## Crystals of space group Fmmm, calculated maximum atomic spin moment, formation energy and volume per atom

We calculated maximum atomic spin moment, formation energy and volume per atom for 13 crystals of space group Fmmm with PBE+U, using VASP 6.6.1. The table gives the results. The mean atomic mass is derived from the formula rather than computed.

| crystal | max. spin moment of an atom (μB) | mean atomic mass (u) | formation energy (eV/atom) | volume per atom (Å³) |
|---|---|---|---|---|
| Na3Co2F7 | 2.75 | 26.65 | −2.63 | 13.45 |
| V4Mn2O13 | 3.73 | 27.45 | −2.13 | 13.33 |
| V4Fe2O13 | 4.09 | 27.55 | −2.02 | 12.46 |
| V2Mn4O13 | 3.29 | 27.87 | −1.79 | 11.58 |
| RbNa2Co2F7 | 2.76 | 31.86 | −2.66 | 14.15 |
| CsRb2Co2F7 | 2.77 | 46.22 | −2.68 | 16.86 |
| Sr2CdNi3O6 | 1.71 | 46.64 | −1.67 | 13.99 |
| Sr2CrWO6 | 2.83 | 50.71 | −2.76 | 12.80 |
| Ba4Y2Co6O13 | 2.59 | 51.55 | −2.34 | 14.55 |
| Sr3Eu2Rh14B10 | 6.71 | 72.95 | −0.56 | 13.94 |
| GdGa8Cu4 | 6.93 | 74.56 | −0.21 | 16.06 |
| Eu3Ag8B6 | 6.78 | 81.39 | 0.34 | 16.36 |
| Gd2AuSi2Ge | 6.93 | 106.71 | −0.72 | 20.91 |

A higher mean atomic mass generally goes with a larger volume per atom in this set. Against this tendency, Sr3Eu2Rh14B10 has a higher mean atomic mass than CsRb2Co2F7 (72.95 u against 46.22 u) and still a smaller volume per atom (13.94 Å³ against 16.86 Å³). Whether every crystal listed here can be made is not settled by these calculations. Some are known only on paper.